Using MACE-MPA-0 as implemented in MACE 0.3.16, we computed the transverse speed of sound, density and formation energy of 20 crystals that contain antimony. The table below summarizes these values.

| crystal | structure | transverse speed of sound (km/s) | density (g/cm³) | formation energy (eV/atom) |
|---|---|---|---|---|
| Cu2Ag10Sn3Sb | Pm | 1.31 | 9.3 | 0.022 |
| Sc4PdPt3Sb4 | P-43m | 2.31 | 8.7 | -1.140 |
| Y3SbP2 | Immm | 3.19 | 5.0 | -1.430 |
| Mg2BiSb3O12 | Cmm2 | 3.58 | 6.3 | -1.803 |
| Al2GaB3Sb6 | P3m1 | 2.28 | 5.2 | 0.252 |
| RhIrSb2Se2 | P2_1 | 2.70 | 9.5 | -0.505 |
| GaIn2Tl2Sb5 | Imm2 | 1.60 | 6.2 | -0.024 |
| SnSbO4 | I-4m2 | 2.28 | 5.6 | -1.553 |
| BiSb2As5Te6 | Pm | 1.55 | 6.4 | -0.034 |
| ZnSiSbP | I2_12_12_1 | 2.42 | 4.3 | -0.087 |
| Cd2Sb2O7 | Fd-3m | 3.43 | 6.8 | -1.513 |
| AlGa3Sb2P2 | Amm2 | 2.68 | 4.5 | -0.268 |
| In12BiSb4AsP6 | Cm | 1.83 | 5.2 | -0.125 |
| Ca2Ag2SbAs | Pmm2 | 1.84 | 5.4 | -0.650 |
| Ba2AlSbO6 | P4/mmm | 3.71 | 6.5 | -2.518 |
| TaSbO5 | Cc | 3.28 | 7.4 | -2.228 |
| GaIn2SbAs2 | I-4m2 | 1.99 | 5.3 | -0.199 |
| GaBiSbAs | R3m | 1.32 | 7.7 | 0.062 |
| Y3ScNi4Sb4 | P-43m | 2.90 | 6.8 | -0.889 |
| GaIn4Sb4As | Cm | 1.88 | 5.4 | -0.142 |

As a rule, though not without exceptions, a higher transverse speed of sound goes along with a lower formation energy in this set. The trend does not hold for ZnSiSbP and Ca2Ag2SbAs. Although the transverse speed of sound of ZnSiSbP, 2.42 km/s, is higher than that of Ca2Ag2SbAs, 1.84 km/s, its formation energy is higher, at -0.087 eV/atom against -0.650 eV/atom.